**Fermi velocity and density of states near the Fermi level across a set of crystals that contain cadmium**

The values in this table were calculated, not taken from elsewhere: Fermi velocity and density of states near the Fermi level for 15 crystals that contain cadmium, from LDA runs in FLEUR MaX-R8.1. All structures had been relaxed with PBEsol first, and the calculations here were done on those. The mean atomic mass was derived from the formula rather than from the runs.

| crystal | structure | mean Fermi velocity (×10⁵ m/s) | mean atomic mass (u) | DOS within 0.2 eV of the Fermi level (states/eV per atom) |
|---|---|---|---|---|
| CdAg | CsCl type | 15.70 | 110.1 | 0.246 |
| MgCdAg2 | Heusler | 13.68 | 88.1 | 0.263 |
| BeCdTeSe | R3m | 5.60 | 82.0 | 0.293 |
| Li2CdAg | F-43m | 9.18 | 58.5 | 0.365 |
| InCd2Ag | F-43m | 12.76 | 111.9 | 0.370 |
| ZrCdAg2 | Heusler | 5.56 | 104.8 | 0.380 |
| HfCdBi2 | R-3m | 7.08 | 177.2 | 0.404 |
| HgCdTe2 | P4/mmm | 7.18 | 142.1 | 0.463 |
| CdSiBi2 | P3m1 | 4.31 | 139.6 | 0.463 |
| YCdPb | half-Heusler | 5.17 | 136.2 | 0.648 |
| CdCoS2 | R3m | 3.12 | 58.9 | 0.696 |
| CdCoSe2 | R3m | 2.71 | 82.3 | 0.791 |
| CdCoTe2 | R3m | 3.18 | 106.6 | 0.914 |
| YCd | CsCl type | 2.91 | 100.7 | 1.189 |
| CdFe2Ru | Heusler | 1.63 | 81.3 | 1.326 |

Crystals with a higher density of states near the Fermi level mostly had a lower Fermi velocity. HgCdTe2 and ZrCdAg2 did not fit this. The density of states near the Fermi level of HgCdTe2 was higher (0.463 states/eV per atom against 0.380 states/eV per atom), but its Fermi velocity was higher, 7.18 ×10⁵ m/s against 5.56 ×10⁵ m/s. Another exception was InCd2Ag. Its density of states near the Fermi level of 0.370 states/eV per atom was higher than the 0.293 states/eV per atom of BeCdTeSe, but its Fermi velocity, 12.76 ×10⁵ m/s, was higher than the 5.60 ×10⁵ m/s of BeCdTeSe.